# Crystals of space group Imm2 that contain tin: band gaps

This table summarises the band gaps of 7 crystals of space group Imm2 that contain tin. The values are not measured but were calculated with LDA in GPAW. The crystal structures had been relaxed beforehand with PBE. It should be kept in mind that the mean atomic mass is determined by the formula, not by the calculations.

```
crystal       mean atomic mass (u)  band gap (eV)
SiGeSn2O8                     38.8            1.3
SrGa2Sn2                      92.9            0.0
Si2SnC3                       35.2            1.1
Co2SiSn                       66.2            0.0
CuAuSn2                      124.5            0.0
Zr3Sn3N8                      53.0            0.8
Mg2Zn2SiSnO8                  32.4            1.7
```

Of the crystals in the table, 4 contain silicon. Their mean band gap is 1.0 eV, while that of the remaining crystals is 0.3 eV. Crystals with a higher mean atomic mass tend, on the whole, to have a smaller band gap. One departure concerns SiGeSn2O8 and Si2SnC3. With a mean atomic mass of 38.8 u, SiGeSn2O8 exceeds Si2SnC3 (35.2 u), while its band gap, at 1.3 eV, is larger than that of Si2SnC3, at 1.1 eV.

The band gaps reported here were obtained with LDA, which usually gives values smaller than measured ones.